Listed here are 19 crystals that contain lead with their volume per atom and formation energy, calculated with PBEsol in VASP 6.6.1. The mean atomic mass follows directly from the formula and was not calculated.

| crystal | structure | mean atomic mass (u) | volume per atom (Å³) | formation energy (eV/atom) |
|---|---|---|---|---|
| AuRhPb4 | I422 | 188.11 | 23.4 | -0.054 |
| GeSnPb6 | Amm2 | 179.32 | 29.5 | 0.103 |
| Si3Pb13 | P3m1 | 173.62 | 36.2 | 0.438 |
| HgPb3Te4 | R3m | 166.57 | 41.9 | -0.120 |
| SiSn3Pb6 | R3m | 162.74 | 36.9 | 0.287 |
| Pb3C | Pm | 158.40 | 28.4 | 0.682 |
| Pb2TeSe | Pmmm | 155.24 | 30.9 | -0.442 |
| Ag3Pb | Fm-3m | 132.70 | 19.3 | 0.082 |
| Pb5Se2S3 | R-3m | 129.01 | 26.8 | -0.545 |
| Ge5Sn2Pb3 | I-4m2 | 122.22 | 30.4 | 0.191 |
| TaMnSi2Pb2 | C2/m | 117.74 | 19.2 | 0.312 |
| ZnPbSbAs | I2_12_12_1 | 117.32 | 29.3 | 0.070 |
| Cd5PbSe3S3 | P3m1 | 91.86 | 28.0 | -0.525 |
| GePbC2 | R3m | 75.96 | 17.3 | 1.000 |
| Rb2Sn2Pb2O7 | P-3 | 71.90 | 21.4 | -1.473 |
| PtPbF6 | R-3m | 64.53 | 13.5 | -1.770 |
| SiGePb2O8 | P-4m2 | 53.59 | 25.4 | -1.236 |
| Sc2SnPbO6 | R-3 | 51.18 | 14.1 | -2.462 |
| Si4PbC5 | I-4 | 37.96 | 11.5 | 0.122 |

HgPb3Te4 has the largest volume per atom, at 41.9 Å³, and Si4PbC5 the smallest, at 11.5 Å³. The volume per atom and the mean atomic mass tend to rise together. An exception is Ge5Sn2Pb3. Its volume per atom is larger than that of AuRhPb4 (30.4 Å³ against 23.4 Å³), but its mean atomic mass is lower: 122.22 u against 188.11 u. Cd5PbSe3S3 and Ag3Pb likewise depart from the trend. Of the two, Cd5PbSe3S3 has the larger volume per atom (28.0 Å³ and 19.3 Å³). The mean atomic mass of Cd5PbSe3S3 (91.86 u) is nonetheless lower than that of Ag3Pb (132.70 u). GeSnPb6 and ZnPbSbAs are close in volume per atom (29.5 Å³, 29.3 Å³) but not in mean atomic mass (179.32 u, 117.32 u). Crystals that contain carbon (3 of them) have a mean volume per atom of 19.1 Å³, compared with 26.6 Å³ for the others.